### Shear modulus, mean nearest-neighbour distance and bulk modulus for a set of crystals of space group Pm-3m

The table below lists the shear modulus, mean nearest-neighbour distance and bulk modulus of 14 crystals of space group Pm-3m, as calculated with PBEsol in VASP. It should be kept in mind that the mean atomic mass depends only on the formula and is not a computed result.

| crystal | shear modulus (GPa) | mean nearest-neighbour distance (Å) | mean atomic mass (u) | bulk modulus (GPa) |
|---|---|---|---|---|
| Li3AuO | 37 | 2.11 | 46.8 | 57 |
| YRh3C | 88 | 2.23 | 81.9 | 222 |
| RbAg3Cl4 | 10 | 2.86 | 68.9 | 39 |
| Sc3GeSn | 40 | 2.68 | 65.2 | 67 |
| Ti3CdC | 109 | 2.27 | 53.6 | 158 |
| La4TeS3 | 38 | 2.99 | 97.4 | 80 |
| La3AlN | 45 | 2.72 | 91.5 | 72 |
| NbW3C4 | 183 | 2.18 | 86.6 | 375 |
| Sc3HfN4 | 184 | 2.23 | 46.2 | 238 |
| Sc3PbC | 83 | 2.44 | 70.8 | 105 |
| CdPb3Se4 | 28 | 3.00 | 131.2 | 56 |
| Ti3CoSi8 | 30 | 2.32 | 35.6 | 107 |
| Rb3KH4 | 10 | 2.93 | 37.4 | 13 |
| Sc3AlN | 92 | 2.37 | 35.2 | 117 |

The largest mean nearest-neighbour distance in the table is found for CdPb3Se4, at 3.00 Å, and the smallest mean nearest-neighbour distance for Li3AuO, at 2.11 Å. As a rule, though not without exceptions, the mean nearest-neighbour distance is smaller for those crystals whose bulk modulus is higher. If Sc3AlN is compared with Li3AuO, the tendency is seen to be reversed. The bulk modulus of Sc3AlN (117 GPa) is higher than that of Li3AuO (57 GPa), whereas its mean nearest-neighbour distance (2.37 Å) is larger than that of Li3AuO (2.11 Å).